Mean nearest-neighbour distance, surface energy, minimum direct gap and ionisation energy of films that contain selenium

The table below lists the mean nearest-neighbour distance, surface energy, minimum direct gap and ionisation energy of 10 films that contain selenium, all calculated with PBEsol in VASP 6.6.1.

| crystal | crystal structure | film | mean nearest-neighbour distance (Å) | surface energy (J/m²) | minimum direct gap (eV) | ionisation energy (eV) |
|---|---|---|---|---|---|---|
| Ca4Sb2Se(11-20) | P-6m2 | 7.4 Å | 2.89 | 0.59 | 0.690 | 3.7 |
| LaBiSe2O(100) | P4/nmm | 8.2 Å | 2.51 | 0.54 | 0.731 | 5.0 |
| ZnSe(110) | zinc blende | 8.1 Å | 2.39 | 0.41 | 1.904 | 5.7 |
| Cd5Se2S3(100) | I-4m2 | 8.4 Å | 2.51 | 0.38 | 1.454 | 5.8 |
| ZnCd2SeS2(100) | Imm2 | 4.1 Å | 2.34 | 0.34 | 2.188 | 5.9 |
| ZnCd2Te2Se(11-20) | P3m1 | 8.8 Å | 2.60 | 0.28 | 1.403 | 5.4 |
| ZnCdSe2(010) | Cm | 4.1 Å | 2.42 | 0.28 | 2.391 | 6.0 |
| BaTiAg2Se4(001) | I222 | 8.4 Å | 2.55 | 0.25 | 1.212 | 5.5 |
| Sn2Pb3Te3Se2(010) | Imm2 | 6.3 Å | 2.88 | 0.17 | 0.672 | 4.0 |
| Bi2Se3(100) | Pnma | 5.8 Å | 2.75 | 0.14 | 1.179 | 5.5 |

Looking at the minimum direct gap, the two ends are ZnCdSe2(010) (2.391 eV) and Sn2Pb3Te3Se2(010) (0.672 eV). Most of the time, the crystals whose minimum direct gap is larger are also the ones whose ionisation energy is higher.

One case that goes against this is ZnCd2Te2Se(11-20) compared with Bi2Se3(100). With a minimum direct gap of 1.403 eV against 1.179 eV, ZnCd2Te2Se(11-20) has the larger minimum direct gap, but its ionisation energy of 5.4 eV is lower than the 5.5 eV of Bi2Se3(100). We split the table into the 4 crystals that contain zinc and the others. The mean minimum direct gap is 1.972 eV for the first group and 0.990 eV for the second.